For 15 arsenic-doped crystals that contain germanium, the distance to the site's neighbours and change in volume per atom given here come from MACE-MPA-0 calculations run in MACE.

| crystal | crystal structure | defect | mean distance to neighbours (Å) | change in volume (%) |
|---|---|---|---|---|
| AuGe2SbTe5 | P3m1 | As-doped, cell of 36 atoms | 2.802 | -1.32 |
| CrWSi2Ge2 | Amm2 | As-doped, cell of 36 atoms | 2.699 | 0.92 |
| W4Si5Ge3 | Amm2 | As-doped, cell of 36 atoms | 2.696 | 0.69 |
| Si2Ge3Sn2C | R3m | As-doped, cell of 32 atoms | 2.544 | 0.12 |
| Ge7Sn | Cm | As-doped, cell of 32 atoms | 2.525 | -1.36 |
| Si3Ge2Sn | P3m1 | As-doped, +1% biaxial strain in the (0001) plane, cell of 24 atoms | 2.516 | -0.15 |
| Si5Ge6Sn | P3m1 | As-doped, cell of 48 atoms | 2.489 | -0.05 |
| SiGe | P3m1 | As-doped, cell of 54 atoms | 2.470 | -0.11 |
| Si4Ge3C | P-43m | As-doped, cell of 64 atoms | 2.449 | -0.04 |
| Si5Ge | P3m1 | As-doped, cell of 36 atoms | 2.446 | -0.28 |
| Si5Ge2C | R3m | As-doped, cell of 32 atoms | 2.441 | -0.22 |
| MgGeN2 | Pna2_1 | As-doped, cell of 32 atoms | 2.399 | 4.54 |
| Si8Ge3C5 | P-4 | As-doped, cell of 32 atoms | 2.373 | 4.37 |
| Si6GeC5 | Cm | As-doped, cell of 48 atoms | 2.292 | -0.17 |
| Si4GeC3 | Amm2 | As-doped, cell of 32 atoms | 2.272 | -0.33 |

Knowing the change in volume per atom of a crystal here says little about its distance to the site's neighbours. Among these crystals, the largest change in volume per atom belongs to As-doped MgGeN2 and the smallest change in volume per atom to As-doped Ge7Sn.